## Computed Debye temperature, Poisson's ratio and bulk modulus for crystals of three elements

For each of 10 crystals of three elements, the table shows the Debye temperature, Poisson's ratio and bulk modulus. These are calculated values (PET-OMAD-S, UPET 0.3.1).

| crystal | elastic Debye temperature (K) | Poisson's ratio | bulk modulus (GPa) |
|---|---|---|---|
| NbAlO4 (C2/c) | 669.05 | 0.310 | 223.1 |
| KNbO2 (P6_3/mmc) | 571.70 | 0.244 | 142.5 |
| LiIn2Pt (Heusler) | 211.56 | 0.367 | 94.2 |
| ScAlGa (Imma) | 461.51 | 0.215 | 84.8 |
| Li3BiO4 (Pmn2_1) | 339.62 | 0.293 | 58.2 |
| CdSn3Se4 (R-3m) | 200.98 | 0.340 | 56.0 |
| Hg2SeS (Cm) | 143.96 | 0.386 | 52.8 |
| SiGeSn2 (P2/c) | 213.32 | 0.333 | 50.3 |
| Sr3BiN (Pm-3m) | 292.86 | 0.162 | 49.0 |
| NbAg3Se4 (Imm2) | 137.41 | 0.313 | 20.5 |

The Debye temperature mostly goes down as the Poisson's ratio goes up. NbAlO4 and Sr3BiN run the other way. The Poisson's ratio of NbAlO4, at 0.310, is higher than the 0.162 of Sr3BiN, yet the Debye temperature of NbAlO4 is higher, at 669.05 K against 292.86 K. The Poisson's ratio of NbAlO4 (0.310) is close to that of NbAg3Se4 (0.313). Their Debye temperature, however, differs clearly, at 669.05 K against 137.41 K.